We calculated the density of states near the Fermi level, transverse speed of sound and volume per atom of 6 elemental crystals with r2SCAN+D3(BJ), using VASP. The table collects the results.

```
crystal        DOS within 0.2 eV of the Fermi level (states/eV per atom)  transverse speed of sound (km/s)  volume per atom (Å³)
Au (fcc)                                                             0.3                             1.075                 17.26
Ag (fcc)                                                             0.3                             1.785                 16.89
Al (hcp)                                                             0.4                             3.425                 15.67
Al (P6_3/mmc)                                                        0.4                             3.867                 15.64
Al (fcc)                                                             0.3                             4.153                 15.58
Be (hcp)                                                             0.1                             9.470                  7.70
```

Sorted by transverse speed of sound, the crystals stand in exactly the reverse order from sorting by volume per atom, with no exception. The transverse speed of sound ranges from 1.075 km/s for Au up to 9.470 km/s for Be.